The following table summarises the mean nearest-neighbour distance and formation energy obtained so far for 9 crystals that contain arsenic. Every value comes from a calculation with PET-OMat-S, run in UPET.

| crystal | mean nearest-neighbour distance (Å) | formation energy (eV/atom) |
|---|---|---|
| KGeAsCl2 (P-6m2) | 2.70 | -0.844 |
| Al5GaAs6 (Pmm2) | 2.48 | -0.456 |
| AlB3AsN3 (Cm) | 1.59 | -0.523 |
| AlGa2AsN2 (P3m1) | 2.02 | -0.286 |
| AlIn6Sb3As4 (R3m) | 2.70 | -0.170 |
| AlGa2As2N (Pm) | 2.18 | -0.304 |
| Al2InSbAs2 (P3m1) | 2.54 | -0.275 |
| Ta4As3P (C2) | 2.58 | -0.612 |
| Mg2Si2As3P (C2) | 2.39 | -0.332 |

We see no clear relation between the formation energy and the mean nearest-neighbour distance in this table. If we group together the 6 crystals that contain aluminium, their mean formation energy comes to -0.336 eV/atom, while the other crystals average -0.596 eV/atom. The highest formation energy in the table belongs to AlIn6Sb3As4 (-0.170 eV/atom), and the lowest to KGeAsCl2 (-0.844 eV/atom).